The table below lists the distance to the site's neighbours, density of states near the Fermi level and maximum atomic spin moment of 8 point defects in crystals that contain manganese, all calculated with r2SCAN in the unnamed code.

```
crystal   crystal structure                      defect  mean distance to neighbours (Å)  DOS within 0.4 eV of the Fermi level (states/eV per atom)  max. spin moment of an atom (μB)
MnO2                 rutile  Sn-doped, cell of 24 atoms                             2.01                                                       0.02                              2.45
MnB2                 P6/mmm  Cd-doped, cell of 24 atoms                             2.43                                                       0.22                              3.44
Sr3MnN3              P6_3/m   B-doped, cell of 28 atoms                             1.80                                                       0.32                              1.56
MnPt5P               P4/mmm  Ag-doped, cell of 28 atoms                             2.58                                                       0.36                              4.30
MnNi              CsCl type  Cu-doped, cell of 32 atoms                             2.54                                                       0.44                              3.83
MnPd              CsCl type  Ni-doped, cell of 32 atoms                             2.62                                                       0.48                              4.27
MnAlCo2             Heusler  Fe-doped, cell of 32 atoms                             2.44                                                       0.68                              2.96
Mn2CoNi9             P4/mmm  Fe-doped, cell of 48 atoms                             2.49                                                       0.71                              3.67
```

The maximum atomic spin moment spans from 1.56 μB for B-doped Sr3MnN3 up to 4.30 μB for Ag-doped MnPt5P. There is a general tendency for a larger distance to the site's neighbours to come with a larger maximum atomic spin moment, with some exceptions. Compare Cd-doped MnB2 with Fe-doped MnAlCo2: the maximum atomic spin moment is larger for Cd-doped MnB2 (3.44 μB against 2.96 μB), while the distance to the site's neighbours is smaller (2.43 Å against 2.44 Å).